The table below lists the density of states near the Fermi level and work function of 12 films with (010) faces. All values were calculated with LDA in CP2K. The crystal structures themselves come from an earlier relaxation with PBE, a separate method.

\begin{tabular}{lrrrr}
\hline
crystal & crystal structure & film & DOS within 0.2 eV of the Fermi level (states/eV per atom) & work function (eV) \\
\hline
Si3Ge5C2(010) & Cm & 5.5 Å & 0.35 & 4.632 \\
ZrGa2(010) & Cmmm & 13.0 Å & 0.36 & 4.165 \\
ZrTi5N6(010) & C2/m & 9.2 Å & 0.38 & 3.583 \\
CoNiSi2(010) & Pmc2\_1 & 11.6 Å & 0.50 & 4.219 \\
Ni2SiGe(010) & Pmc2\_1 & 11.5 Å & 0.52 & 4.474 \\
ZrTi2N3(010) & Immm & 4.4 Å & 0.52 & 2.955 \\
ZrTi3N4(010) & C2/m & 4.6 Å & 0.55 & 3.566 \\
TiAl6Mo(010) & C2/m & 7.6 Å & 0.66 & 4.524 \\
Ca2AgSi(010) & Amm2 & 5.9 Å & 0.68 & 3.078 \\
ZrTiN(010) & Cmmm & 11.5 Å & 0.90 & 3.588 \\
La2CdSi(010) & Amm2 & 9.1 Å & 1.14 & 3.036 \\
TiMo2(010) & Fmmm & 6.9 Å & 1.35 & 5.080 \\
\hline
\end{tabular}

Knowing the work function of a crystal here does not tell you much about its density of states near the Fermi level. Ca2AgSi(010) and La2CdSi(010) have nearly the same work function (3.078 eV and 3.036 eV), but clearly different values of the density of states near the Fermi level: 0.68 states/eV per atom and 1.14 states/eV per atom.